The entries in the table are the maximum atomic spin moment and maximum gap near the Fermi level of 9 point defects in crystals that contain oxygen, computed with PBE in Quantum ESPRESSO 7.5. The geometries entering these calculations come from an earlier relaxation with PBEsol.

```
crystal    crystal structure                                           defect  max. spin moment of an atom (μB)  max. gap near the Fermi level (eV)
TiSnO4                  Cmmm                        V-doped, cell of 24 atoms                               0.8                                 1.1
Mg3Al2O6                 R3m                                          16.7% N                               0.7                                 1.5
BaSrHf2O6               Cmmm                                          16.7% N                               0.6                                 2.5
Si3GeO8                 C2/m                                          6.25% N                               0.6                                 2.6
MoO3                       –                                    25% Ta, sheet                               0.6                                 1.2
Sr4PtO6                 R-3c                       Rh-doped, cell of 44 atoms                               0.4                                 2.1
NaHO                  P2_1/m  25% F, +0.75% biaxial strain in the (010) plane                               0.3                                 2.4
ZrO2                P4_2/nmc                                           25% Ta                               0.3                                 3.8
YTaO4                   P2/c                                           25% Hf                               0.1                                 3.4
```

Crystals with a larger maximum gap near the Fermi level tend to have a smaller maximum atomic spin moment, although the trend is not without exceptions. BaSrHf2O6 with 16.7% N and Rh-doped Sr4PtO6 go against this trend. BaSrHf2O6 with 16.7% N has the larger maximum gap near the Fermi level of the two (2.5 eV against 2.1 eV), yet its maximum atomic spin moment, 0.6 μB, is larger than that of Rh-doped Sr4PtO6, 0.4 μB. The largest maximum atomic spin moment in the table belongs to V-doped TiSnO4 (0.8 μB), the smallest to YTaO4 with 25% Hf (0.1 μB).